**Poisson's ratio, formation energy, volume per atom and density of crystals that contain oxygen**

Here you will find 9 crystals that contain oxygen, each with its Poisson's ratio, formation energy, volume per atom and density. None of these values are measured. They come from SevenNet-0 calculations run in SevenNet.

```
crystal       structure  Poisson's ratio  formation energy (eV/atom)  volume per atom (Å³)  density (g/cm³)
Ba3HfTi2O9        P-3m1           0.2488                      −3.221                13.670             6.72
Mg2Zn3O5             Cm           0.3472                      −1.941                12.364             4.36
Y2HfGeO7             Cm           0.3446                      −3.096                15.497             5.27
ZnPdPb2O6            R3           0.3408                      −0.868                13.055             8.68
ScInO3             C2/m           0.3908                      −2.526                13.065             5.28
Ba2RuSnO6        P4/mmm           0.2854                      −1.988                14.152             6.93
LuScAlInO6           R3           0.2913                      −2.867                12.835             5.92
La3AlO6             R-3           0.3570                      −3.296                15.508             5.78
Zr6SnPbO8F12      F-43m           0.3109                      −3.263                12.102             6.02
```

As a rule, the Poisson's ratio is lower where the density is higher. This is a tendency, not a strict law. Compare ZnPdPb2O6 with Ba3HfTi2O9. Although ZnPdPb2O6 has the higher density (8.68 g/cm³, against 6.72 g/cm³), its Poisson's ratio of 0.3408 is higher than the 0.2488 of Ba3HfTi2O9.

Calculations of this kind do not tell us whether all of these crystals can actually be made. Some of them exist only on paper.